# Computed formation energy and band gap of crystals of space group P4mm that contain oxygen

Listed are 15 crystals of space group P4mm that contain oxygen with their formation energy and band gap, all calculated with PBE as implemented in SIESTA.

```
crystal     formation energy (eV/atom)  band gap (eV)
IrBiO3                           −0.62           0.00
CoBiO3                           −0.99           0.00
Zn2CdSnO4                        −1.01           0.00
CaYCuAgO5                        −1.75           0.00
BaYCuAgO5                        −1.83           0.00
KNbSO2                           −2.15           1.58
KTaAl2O6                         −2.40           0.19
K2TaVO6                          −2.53           0.00
BaSrTiRuO6                       −2.67           0.00
K2TaNbO6                         −2.69           1.46
CaZr2PbO6                        −2.91           2.88
KSc2TaO6                         −2.96           1.86
SrHf2PbO6                        −3.02           3.05
CaZrO3                           −3.36           3.45
Ba2ZrTiO6                        −3.39           1.78
```

The formation energies span −3.39 eV/atom (Ba2ZrTiO6) to −0.62 eV/atom (IrBiO3). A higher formation energy generally goes with a smaller band gap across these crystals. The tendency does not hold for KNbSO2 and BaSrTiRuO6. With a higher formation energy (−2.15 eV/atom against −2.67 eV/atom), KNbSO2 still has a larger band gap (1.58 eV against 0.00 eV). The 3 crystals that contain zirconium have a mean formation energy of −3.22 eV/atom, the others one of −2.05 eV/atom. Similar formation energies (−2.67 eV/atom for BaSrTiRuO6, −2.69 eV/atom for K2TaNbO6) come here with clearly different band gaps, 0.00 eV and 1.46 eV.